### How crystals of space group R-3m compare in mean nearest-neighbour distance and shear modulus

Using PET-OMAD-S as implemented in UPET, we computed the mean nearest-neighbour distance and shear modulus of 14 crystals of space group R-3m, and the table shows them side by side.

```
crystal    mean nearest-neighbour distance (Å)  shear modulus (GPa)
Hf2Ti2C3N                                 2.21               176.86
B6Sb                                      1.81               124.55
Sc2AlInN4                                 2.19               116.02
Sc2GaInN4                                 2.21                88.26
Al2AsP                                    2.54                43.26
Ni3Pb2O2                                  2.10                35.46
LiLa2Ag3                                  2.97                33.45
YTlS2                                     2.84                27.66
BaSiF6                                    1.84                26.40
GaSb                                      2.56                23.37
LiSbTe2                                   2.99                22.03
AgBiS2                                    2.75                19.90
Ba2BrN                                    2.94                17.15
Li                                        3.05                 4.81
```

Sorting the table by shear modulus reveals a broad trend: crystals with a higher shear modulus mostly have a smaller mean nearest-neighbour distance. Al2AsP and BaSiF6 do not fit the pattern. The shear modulus of Al2AsP, 43.26 GPa, is higher than that of BaSiF6, 26.40 GPa, but its mean nearest-neighbour distance is larger: 2.54 Å versus 1.84 Å. B6Sb has the smallest mean nearest-neighbour distance in the set, 1.81 Å, while that of Li is the largest, at 3.05 Å.